### Crystals of two elements: Young's modulus, density of states near the Fermi level, longitudinal speed of sound and bulk modulus

This table collects Young's modulus, density of states near the Fermi level, longitudinal speed of sound and bulk modulus for 12 crystals of two elements, each calculated with PBEsol in GPAW 26.7.0.

\begin{tabular}{lrrrr}
\hline
crystal & Young's modulus (GPa) & DOS within 0.2 eV of the Fermi level (states/eV per atom) & longitudinal speed of sound (km/s) & bulk modulus (GPa) \\
\hline
Ba3Sr (Fm-3m) & 15.41 & 1.439 & 2.240 & 10.18 \\
Ga2Au (antifluorite) & 54.87 & 0.304 & 3.412 & 88.35 \\
Ga2Pt (antifluorite) & 67.93 & 0.378 & 3.928 & 132.21 \\
LiAg7 (Fm-3m) & 97.96 & 0.295 & 3.975 & 104.05 \\
Li5Zr2 (R-3m) & 34.01 & 0.723 & 4.077 & 26.72 \\
Ge3Sn (P-4m2) & 91.28 & 0.053 & 4.470 & 59.98 \\
LaAl2 (cubic Laves) & 118.80 & 0.630 & 5.288 & 71.82 \\
AlPd (CsCl type) & 151.09 & 0.316 & 5.597 & 170.99 \\
V2In (I4/mmm) & 225.27 & 0.732 & 5.897 & 147.24 \\
Al3Cu (P-3m1) & 96.95 & 0.329 & 5.981 & 96.27 \\
YAl3 (Cu3Au type) & 155.11 & 0.317 & 6.714 & 81.58 \\
ZrP (rock salt) & 214.01 & 0.457 & 6.790 & 147.77 \\
\hline
\end{tabular}

Of all entries, Ba3Sr has the highest density of states near the Fermi level (1.439 states/eV per atom) and Ge3Sn the lowest (0.053 states/eV per atom). Sorting the table by bulk modulus leaves the density of states near the Fermi level without any clear pattern.